This table covers 12 crystals that contain gallium. It gives their mean nearest-neighbour distance, density and formation energy, calculated with PBEsol. The program was the unnamed code.

```json
[
  {"crystal": "GaAu5P", "structure": "P4/mmm", "mean nearest-neighbour distance (Å)": 2.66, "density (g/cm³)": 14.9, "formation energy (eV/atom)": 0.04},
  {"crystal": "GaInBiSb", "structure": "R3m", "mean nearest-neighbour distance (Å)": 2.75, "density (g/cm³)": 6.4, "formation energy (eV/atom)": 0.01},
  {"crystal": "GaAg6Sb", "structure": "Pmm2", "mean nearest-neighbour distance (Å)": 2.86, "density (g/cm³)": 9.9, "formation energy (eV/atom)": 0.00},
  {"crystal": "GaIn3P4", "structure": "Pm-3m", "mean nearest-neighbour distance (Å)": 2.69, "density (g/cm³)": 5.7, "formation energy (eV/atom)": -0.01},
  {"crystal": "GaAg2BTe3Se", "structure": "P1", "mean nearest-neighbour distance (Å)": 2.34, "density (g/cm³)": 6.2, "formation energy (eV/atom)": -0.06},
  {"crystal": "AlGaBiP", "structure": "P3m1", "mean nearest-neighbour distance (Å)": 2.46, "density (g/cm³)": 5.5, "formation energy (eV/atom)": -0.11},
  {"crystal": "Ga2FeTe4", "structure": "P-42m", "mean nearest-neighbour distance (Å)": 2.58, "density (g/cm³)": 5.7, "formation energy (eV/atom)": -0.11},
  {"crystal": "GaInTe3", "structure": "C2/m", "mean nearest-neighbour distance (Å)": 2.78, "density (g/cm³)": 6.2, "formation energy (eV/atom)": -0.15},
  {"crystal": "GaBP2", "structure": "R3m", "mean nearest-neighbour distance (Å)": 2.07, "density (g/cm³)": 3.8, "formation energy (eV/atom)": -0.16},
  {"crystal": "Ga2CuAgTe2S2", "structure": "C2", "mean nearest-neighbour distance (Å)": 2.40, "density (g/cm³)": 5.5, "formation energy (eV/atom)": -0.35},
  {"crystal": "Sr4AlGa3Ge4", "structure": "P-6m2", "mean nearest-neighbour distance (Å)": 2.76, "density (g/cm³)": 5.0, "formation energy (eV/atom)": -0.55},
  {"crystal": "Ga3PO7", "structure": "R3m", "mean nearest-neighbour distance (Å)": 1.72, "density (g/cm³)": 4.8, "formation energy (eV/atom)": -2.06}
]
```

The density and the formation energy tend to rise together. A higher density usually comes with a higher formation energy. Not every pair fits. For GaInTe3 the density is 6.2 g/cm³ and the formation energy is -0.15 eV/atom. For GaIn3P4 they are 5.7 g/cm³ and -0.01 eV/atom. The formation energy of GaInTe3 is lower, although its density is higher. GaAu5P has the highest density in the table, 14.9 g/cm³. GaBP2 has the lowest density, 3.8 g/cm³.